### Properties of chlorine-doped crystals: distance to the site's neighbours, substitution energy and maximum atomic spin moment

In the following table, 6 chlorine-doped crystals are compared by their distance to the site's neighbours, substitution energy and maximum atomic spin moment, as calculated with PBE in VASP.

| crystal | crystal structure | defect | mean distance to neighbours (Å) | substitution energy (eV) | max. spin moment of an atom (μB) |
|---|---|---|---|---|---|
| Cs4SnS4 | P-43m | Cl-doped, cell of 36 atoms | 3.45 | −0.87 | 0.208 |
| CdCu2GeS4 | Pmn2_1 | Cl-doped, cell of 32 atoms | 2.60 | 0.52 | 0.180 |
| ZrO2 | P2_1/c | Cl-doped, cell of 24 atoms | 2.59 | 5.18 | 0.221 |
| FeS2 | Pnnm | Cl-doped, cell of 24 atoms | 2.38 | 1.18 | 0.227 |
| MnB2 | P6/mmm | Cl-doped, cell of 24 atoms | 2.32 | 5.84 | 2.810 |
| Si2N2O | Cmc2_1 | Cl-doped, cell of 30 atoms | 2.22 | 6.45 | 0.161 |

In most cases, a crystal with a higher substitution energy than another has the smaller distance to the site's neighbours of the two. Compared with Cl-doped FeS2, Cl-doped ZrO2 has a higher substitution energy (5.18 eV versus 1.18 eV) but a larger distance to the site's neighbours (2.59 Å versus 2.38 Å), contrary to the general pattern. Of the crystals listed, Cl-doped Cs4SnS4 has the largest distance to the site's neighbours, at 3.45 Å, and Cl-doped Si2N2O has the smallest, at 2.22 Å. Only neutral defects are treated, and the energies assume exchange of atoms with the pure elements.